Maximum atomic spin moment and gap between filled and empty levels across point defects in crystals that contain selenium

We calculated maximum atomic spin moment and gap between filled and empty levels for 6 point defects in crystals that contain selenium with r2SCANh, using VASP 6.6.1. The table gives the results. The crystal structures were relaxed beforehand with r2SCAN.

| crystal | crystal structure | defect | max. spin moment of an atom (μB) | gap between filled and empty levels (eV) |
|---|---|---|---|---|
| AlCuSe2 | I-42d | Sn-doped, cell of 32 atoms | 0.00 | 0.00 |
| Sb3AsSe3 | R3m | S-doped, cell of 28 atoms | 0.14 | 1.02 |
| Mg3TeSeS | Imm2 | As-doped, cell of 30 atoms | 0.35 | 1.26 |
| ZrSe2 | P2_1/c | 12.5% Nb | 0.89 | 0.87 |
| GaCuSe2 | I-42d | Ru-doped, cell of 32 atoms | 0.91 | 0.00 |
| Cu2ZnSnSe4 | I-4 | Mo-doped, cell of 32 atoms | 1.69 | 0.96 |

Of the crystals listed, Mo-doped Cu2ZnSnSe4 has the largest maximum atomic spin moment (1.69 μB) and Sn-doped AlCuSe2 the smallest maximum atomic spin moment (0.00 μB). Across these crystals, the maximum atomic spin moment gives no clear indication of the gap between filled and empty levels.